### Point defects in crystals that contain sulfur and their maximum gap near the Fermi level, distance to the site's neighbours and change in volume per atom

Calculations with the unnamed plane-wave code at the HSE06 level furnish the maximum gap near the Fermi level, distance to the site's neighbours and change in volume per atom of the 11 point defects in crystals that contain sulfur collected in the following table.

| crystal | crystal structure | defect | max. gap near the Fermi level (eV) | mean distance to neighbours (Å) | change in volume (%) |
|---|---|---|---|---|---|
| AgCSN | Pnnm | 12.5% Se | 3.336 | 1.815 | 1.35 |
| Mg6Se5S | C2/m | P-doped, cell of 48 atoms | 2.372 | 2.636 | 0.34 |
| CdS | wurtzite | Lu-doped, cell of 36 atoms | 2.167 | 2.568 | 1.75 |
| Sc2S3 | Fddd | Y-doped, cell of 40 atoms | 2.008 | 2.685 | 1.24 |
| ZnS | P6_3mc | 6.25% Sn | 1.562 | 2.694 | 3.37 |
| ScZrAgS4 | Imma | Cl-doped, cell of 28 atoms | 1.441 | 2.767 | 0.25 |
| Cu2ZnSnS4 | I-42m | 12.5% Hf | 1.387 | 2.409 | 0.09 |
| CuInS2 | I-42d | 10% Ga | 1.360 | 2.311 | −1.22 |
| AlAgS2 | P3m1 | 5.56% Ge | 1.345 | 2.502 | 0.36 |
| NbTl3S4 | I-43m | 16.7% Hg | 1.215 | 2.943 | −3.26 |
| Ag2HgSnSe2S2 | C2 | 12.5% Au | 0.916 | 2.734 | −0.19 |

On the whole, crystals with a larger maximum gap near the Fermi level also have a larger change in volume per atom, though the tendency is not without exceptions. Compare P-doped Mg6Se5S with ZnS with 6.25% Sn. With 2.372 eV against 1.562 eV, P-doped Mg6Se5S has a larger maximum gap near the Fermi level, yet its change in volume per atom of 0.34 % is smaller than the 3.37 % of ZnS with 6.25% Sn. The extremes of maximum gap near the Fermi level are found in AgCSN with 12.5% Se (3.336 eV) and Ag2HgSnSe2S2 with 12.5% Au (0.916 eV).